**Table of elastic constant C33, elastic constant C44 and maximum zone-centre phonon frequency without LO shift for crystals that contain gallium**

This entry covers 14 crystals that contain gallium. Their elastic constant C33, elastic constant C44 and maximum zone-centre phonon frequency without LO shift come from PET-OMat-S calculations run in UPET.

| crystal | structure | C33 (GPa) | C44 (GPa) | max. phonon at Γ, no LO shift (cm⁻¹) |
|---|---|---|---|---|
| TiMn2Ga5 | I4/mmm | 167.40 | 62 | 252.2 |
| AlGa2Sb2N | P3m1 | 104.41 | 4 | 678.0 |
| SrGaAg2 | R-3m | 56.20 | 11 | 154.1 |
| Ga3InC3 | P-6m2 | 218.04 | 26 | 607.6 |
| GaBP2 | R3m | 263.54 | 67 | 710.6 |
| NaLiGaH2 | I4mm | 43.31 | 19 | 1138.2 |
| GdGa8Ru4 | I4/mmm | 192.29 | 62 | 267.7 |
| Ga3W2 | P4/m | 190.01 | 76 | 260.8 |
| GaAg3Pd3Sb | R3m | 163.20 | 9 | 174.3 |
| Mn3GaFe3Bi | P-6m2 | 146.05 | 46 | 253.9 |
| Ga7P5N2 | R3m | 196.95 | 46 | 582.2 |
| TiGa5Fe2 | I4/mmm | 122.59 | 55 | 256.8 |
| LaYGa4Rh6 | P6/mmm | 282.07 | 70 | 312.9 |
| GaInSb2 | R3m | 75.75 | 18 | 192.8 |

Of all the crystals listed, Ga3W2 comes out with the highest elastic constant C44 (76 GPa), while AlGa2Sb2N has the lowest (4 GPa). Crystals with a higher elastic constant C33 mostly have a higher elastic constant C44 as well. It does not hold for Ga3InC3 and TiMn2Ga5. Here the crystal with the higher elastic constant C33, Ga3InC3 (218.04 GPa against 167.40 GPa), is also the one whose elastic constant C44 is lower (26 GPa against 62 GPa). For the 3 crystals that contain antimony, the mean elastic constant C44 is 10 GPa, while the other crystals average 49 GPa.

Not every crystal here has necessarily been made. Calculations like these cannot tell which ones can be, and some exist only on paper.